We start from 7 zinc vacancies. For each of them the table gives the maximum shift of a host atom and defect formation energy, calculated at the PBE level with VASP.

```
crystal	crystal structure	defect	max. shift of a host atom (Å)	defect formation energy (eV)
Ti2Zn	I4/mmm	Zn vacancy, cell of 26 atoms	0.08	1.61
MgZn2O3	P3m1	Zn vacancy (site 2 of 4), cell of 35 atoms	0.32	5.40
Zn3Se2S	P6_3mc	Zn vacancy (next to 3 S and 1 Se), cell of 35 atoms	0.17	3.60
Zn4CdSeS4	Imm2	Zn vacancy (site 4 of 4), cell of 29 atoms	0.13	4.01
MgZnGe2O6	Pmc2_1	Zn vacancy, cell of 39 atoms	0.20	5.40
Zn6SeS5	P3m1	Zn vacancy (site 5 of 6), cell of 35 atoms	0.19	3.20
ZnS	R3m	Zn vacancy (site 1 of 3), cell of 23 atoms	0.05	2.42
```

The maximum shift of a host atom ranges from 0.05 Å for the Zn vacancy in ZnS to 0.32 Å for the Zn vacancy in MgZn2O3. Crystals with a larger maximum shift of a host atom mostly have a higher defect formation energy as well, although this is a tendency rather than a strict rule. The tendency does not hold for the Zn vacancy in Zn6SeS5 and the Zn vacancy in Zn4CdSeS4. The maximum shift of a host atom of the Zn vacancy in Zn6SeS5 is larger, 0.19 Å against 0.13 Å, but its defect formation energy, 3.20 eV, is lower than that of the Zn vacancy in Zn4CdSeS4, 4.01 eV.